Table of crystals of space group Imm2 with computed volume per atom and band gap

We computed volume per atom and band gap with PBE in the unnamed plane-wave code for 10 crystals of space group Imm2, and the table gives the results. Unlike the other columns, the mean atomic mass needs no calculation, since the formula fixes it. Band gaps calculated with PBE are usually smaller than measured ones.

```
crystal    volume per atom (Å³)  band gap (eV)  mean atomic mass (u)
HgTe                       36.7           0.02                 164.1
ZnCd2SeS2                  25.1           1.03                  72.2
Zn2BeSe3                   21.3           1.86                  62.8
GaAs                       19.4           0.00                  72.3
PbF2                       18.0           4.36                  81.7
ZnSn2N3                    15.1           0.00                  57.5
BP                         12.4           0.24                  20.9
RhN                        12.2           0.00                  58.5
MgF2                       11.3           5.76                  20.8
NiO                        11.3           0.00                  37.3
```

The mean atomic mass and the volume per atom move in the same direction for most of these crystals, with a higher mean atomic mass generally meaning a larger volume per atom. Look at PbF2 and ZnCd2SeS2 to see that the rule is not strict: PbF2 has a higher mean atomic mass (81.7 u against 72.2 u), but a smaller volume per atom (18.0 Å³ against 25.1 Å³).